Crystals of three elements: shear modulus, bulk modulus, elastic constant C33 and elastic constant C11

The following shear modulus, bulk modulus, elastic constant C33 and elastic constant C11 of 6 crystals of three elements come from calculations I ran in VASP with PBE+D3.

| crystal | shear modulus (GPa) | bulk modulus (GPa) | C33 (GPa) | C11 (GPa) |
|---|---|---|---|---|
| Cd2TeS (P-4m2) | 13 | 47.73 | 56.4 | 72.76 |
| Zn2TeS (P-4m2) | 27 | 60.17 | 80.4 | 104.65 |
| Al3SbAs2 (I-4m2) | 36 | 63.40 | 94.4 | 118.19 |
| LaHS (P4/nmm) | 42 | 75.62 | 80.3 | 150.22 |
| ZnGeN2 (R-3m) | 92 | 198.66 | 394.6 | 419.53 |
| ZnSiN2 (R-3m) | 122 | 240.56 | 482.8 | 532.80 |

As a rule, a higher bulk modulus goes with a higher elastic constant C33 in this table, with some exceptions. The tendency does not hold for LaHS and Zn2TeS. Although LaHS has the higher bulk modulus, 75.62 GPa compared with 60.17 GPa, its elastic constant C33 of 80.3 GPa is lower than the 80.4 GPa of Zn2TeS. I find the largest value of elastic constant C33 for ZnSiN2, 482.8 GPa, and the smallest for Cd2TeS, 56.4 GPa. Among the 3 entries that contain sulfur, the elastic constant C33 averages 72.4 GPa. The remaining crystals average 323.9 GPa.